Transverse speed of sound and Poisson's ratio for crystals with the hcp structure

Below are the transverse speed of sound and Poisson's ratio of 7 crystals with the hcp structure. These were computed, not measured. We used PBEsol as run in SIESTA 5.4.2.

```json
[
  {"crystal": "Pd", "transverse speed of sound (km/s)": 1.900, "Poisson's ratio": 0.402},
  {"crystal": "Pb", "transverse speed of sound (km/s)": 0.983, "Poisson's ratio": 0.391},
  {"crystal": "Ag", "transverse speed of sound (km/s)": 1.793, "Poisson's ratio": 0.362},
  {"crystal": "Hf", "transverse speed of sound (km/s)": 2.027, "Poisson's ratio": 0.300},
  {"crystal": "Na", "transverse speed of sound (km/s)": 2.016, "Poisson's ratio": 0.295},
  {"crystal": "Li", "transverse speed of sound (km/s)": 3.578, "Poisson's ratio": 0.281},
  {"crystal": "Ru", "transverse speed of sound (km/s)": 4.148, "Poisson's ratio": 0.246}
]
```

The highest transverse speed of sound belonged to Ru. It came to 4.148 km/s. The lowest belonged to Pb, at 0.983 km/s. We saw a tendency in the table. Where the transverse speed of sound was higher, the Poisson's ratio was mostly lower. Compare Pd with Pb. The transverse speed of sound of Pd was 1.900 km/s, that of Pb was 0.983 km/s. The Poisson's ratio came to 0.402 and 0.391. So the Poisson's ratio of Pd was higher, against the tendency.